**Crystals that contain nickel: Fermi velocity and net spin moment per atom**

The table below lists the Fermi velocity and net spin moment per atom of 10 crystals that contain nickel, all calculated with LDA in SIESTA 5.4.2. Structural relaxation was done beforehand, with PBE.

| crystal | mean Fermi velocity (×10⁵ m/s) | net moment per atom (μB) |
|---|---|---|
| NiPd (P-3m1) | 1.91 | 0.50 |
| Ni3Ir (R-3m) | 2.22 | 0.50 |
| Ni2Cu (CdI2 type) | 2.34 | 0.29 |
| FeCoNi (Imm2) | 2.36 | 1.59 |
| FeNi3 (C2/m) | 2.46 | 1.13 |
| CoNiCu (P3m1) | 2.87 | 0.71 |
| MnNiPdPt (Pmmm) | 3.03 | 1.15 |
| FeNi (R-3m) | 3.39 | 1.57 |
| FeNiPt (P3m1) | 3.86 | 1.24 |
| MnNiAs (half-Heusler) | 6.35 | 1.33 |

As a rule, Fermi velocity and net spin moment per atom rise together in this table. Not every pair fits. With a Fermi velocity of 3.03 ×10⁵ m/s, MnNiPdPt is ahead of FeCoNi at 2.36 ×10⁵ m/s, but its net spin moment per atom of 1.15 μB is smaller than the 1.59 μB of FeCoNi. Split the table in two. The 4 crystals that contain iron average 1.38 μB in net spin moment per atom, the remainder 0.75 μB.